## Calculated band gap, longitudinal speed of sound and shear modulus of crystals that contain calcium

For 7 crystals that contain calcium, the band gap, longitudinal speed of sound and shear modulus were calculated with PBEsol+D3 using SIESTA, and the values are given below.

```
crystal	structure	band gap (eV)	longitudinal speed of sound (km/s)	shear modulus (GPa)
Ca2AsBr	R-3m	1.4	4.5	24.94
Ca2AsCl	R-3m	1.3	4.8	24.28
CaCdF4	Pmmn	4.3	5.4	34.78
SrCaS2	P4/mmm	2.2	5.8	38.50
Ca6Si2SO	C2/m	0.5	5.9	24.12
Ca4H3F5	P-43m	4.8	6.6	38.25
Ca4H7F	P-43m	0.8	6.9	34.32
```

Of all entries, SrCaS2 has the highest shear modulus, at 38.50 GPa, while Ca6Si2SO has the lowest, at 24.12 GPa. Where the shear modulus is higher, the band gap is mostly larger too. Against the trend, a higher shear modulus is found for SrCaS2 than for CaCdF4 (38.50 GPa and 34.78 GPa), whereas the band gap of SrCaS2 is smaller: 2.2 eV, compared with 4.3 eV. The shear modulus is nearly the same for SrCaS2 (38.50 GPa) and Ca4H3F5 (38.25 GPa), but the band gap differs clearly: 2.2 eV against 4.8 eV.

Calculated with PBEsol+D3, band gaps usually come out smaller than measured ones.